This section reports the volumes per atom of 9 crystals that contain barium. The values were computed at the PBEsol level using VASP. The mean atomic mass is determined by the formula and does not depend on the calculations.

| crystal | structure | volume per atom (Å³) | mean atomic mass (u) |
|---|---|---|---|
| Ba3Sr3Sn2S2 | P-4m2 | 38.4 | 97.64 |
| Ba10P5Br4Cl | R-3m | 36.0 | 94.16 |
| BaSrMg4Sb4 | P2/m | 30.8 | 80.92 |
| BaNa4SrCd2Sb4 | Pm | 29.7 | 85.73 |
| Ba4ZrHf3S12 | P-1 | 23.9 | 78.04 |
| BaTiO3 | P2_1/m | 17.5 | 46.64 |
| Ba3Sc2HfO9 | P-3m1 | 14.3 | 54.96 |
| BaWO4 | Cmcm | 14.0 | 64.19 |
| BaSr2Nb3O9 | P4/mmm | 13.2 | 49.02 |

In general, the mean atomic mass rises with the volume per atom, though not in every case. BaTiO3 and BaWO4 run against this tendency. BaTiO3 has the larger volume per atom (17.5 Å³ against 14.0 Å³), yet its mean atomic mass is lower (46.64 u against 64.19 u).

The 4 crystals that contain oxygen have a mean volume per atom of 14.8 Å³. For the others, the mean is 31.8 Å³. The volume per atom ranges from 13.2 Å³ for BaSr2Nb3O9 to 38.4 Å³ for Ba3Sr3Sn2S2.